The degree of spin polarisation near the Fermi level and density of 6 crystals of space group Pnnm were calculated with PBE by means of VASP. The values are reported in the table below.

| crystal | degree of spin polarisation (%) | density (g/cm³) |
|---|---|---|
| Ag3Ir | 8 | 12.8 |
| CoSe2 | 6 | 6.9 |
| CrSb2 | 9 | 6.9 |
| CrGeTe2 | 98 | 6.2 |
| VSe2 | 58 | 5.9 |
| VS2 | 17 | 3.6 |

The highest density in the table is found for Ag3Ir (12.8 g/cm³), and the lowest density for VS2 (3.6 g/cm³). As a rule, though not without exceptions, the crystals with the higher degrees of spin polarisation near the Fermi level are those with the lower densities. An exception is provided by CrGeTe2 and VS2. The degree of spin polarisation near the Fermi level is higher for CrGeTe2, at 98 % compared with 17 %, yet the density of CrGeTe2 is higher, at 6.2 g/cm³ compared with 3.6 g/cm³.